For 6 crystals that contain lithium, the bulk modulus, Young's modulus and Poisson's ratio were calculated with vdW-DF2 using SIESTA, and the results are collected in the following table. The column for the mean atomic mass requires no calculation, as its values are determined by the chemical formula alone.

\begin{tabular}{lrrrr}
\hline
crystal & bulk modulus (GPa) & Young's modulus (GPa) & mean atomic mass (u) & Poisson's ratio \\
\hline
Li3Au (Fm-3m) & 37.03 & 34.85 & 54 & 0.343 \\
Li3Ag (Fm-3m) & 31.70 & 24.60 & 32 & 0.371 \\
Li8PH2N (I-4) & 35.67 & 56.07 & 9 & 0.238 \\
Li3Zn (Fm-3m) & 24.42 & 21.74 & 22 & 0.352 \\
Li3Cd (Fm-3m) & 25.72 & 20.70 & 33 & 0.366 \\
Li4PH (I4\_1/a) & 29.15 & 47.22 & 10 & 0.230 \\
\hline
\end{tabular}

Of the crystals listed, Li3Au has the highest bulk modulus (37.03 GPa), while the lowest bulk modulus belongs to Li3Zn (24.42 GPa). On the whole, the bulk modulus follows the Young's modulus, with crystals of higher Young's modulus mostly showing a higher bulk modulus. Comparing Li8PH2N with Li3Au shows a departure from the tendency: Li8PH2N has the higher Young's modulus (56.07 GPa versus 34.85 GPa) but the lower bulk modulus (35.67 GPa versus 37.03 GPa).